The band gaps of crystals of space group Imma

For 8 crystals of space group Imma, the band gaps given below were calculated with HSE06 using the unnamed plane-wave code. A relaxation with PBE preceded these calculations and supplied the crystal structures. The mean atomic mass is determined by the formula and is independent of the calculations.

\begin{tabular}{lrr}
\hline
crystal & band gap (eV) & mean atomic mass (u) \\
\hline
SrRuO3 & 0.00 & 47 \\
TiSnS4 & 0.57 & 49 \\
ZrSnS4 & 1.07 & 56 \\
HfSnS4 & 1.11 & 71 \\
GeSnO2 & 1.41 & 56 \\
SrSnO3 & 3.07 & 51 \\
SrZrO3 & 5.08 & 45 \\
SrHfO3 & 5.58 & 63 \\
\hline
\end{tabular}

In these crystals, the band gap and the mean atomic mass do not appear to be related in any clear way. Of the entries, 4 contain strontium. Their band gap averages 3.43 eV, against 1.04 eV for the others.